Data for crystals of two elements: volume per atom and formation energy

The table below lists the volume per atom and formation energy of 12 crystals of two elements, as I calculated them with SevenNet-0 in SevenNet.

| crystal | structure | volume per atom (Å³) | formation energy (eV/atom) |
|---|---|---|---|
| CrSi | P2_13 | 12.1 | -0.397 |
| RuSi | P2_13 | 13.0 | -0.678 |
| CrGe | P2_13 | 13.6 | -0.083 |
| HfFe2 | cubic Laves | 14.3 | -0.418 |
| AuPt3 | Cu3Au type | 16.3 | 0.058 |
| ZrRu2 | P6_3/mmc | 16.8 | -0.372 |
| YRh5 | P6/mmm | 17.2 | -0.322 |
| Ag3W | Fm-3m | 17.3 | 0.818 |
| GeO2 | P6_3/mmc | 21.3 | -1.543 |
| GdP | rock salt | 23.5 | -1.628 |
| Na2Au | I4/mcm | 25.9 | -0.290 |
| La3In | Cu3Au type | 32.7 | -0.314 |

In these data the volume per atom shows no clear dependence on the formation energy. The volume per atom ranges from 12.1 Å³ for CrSi to 32.7 Å³ for La3In.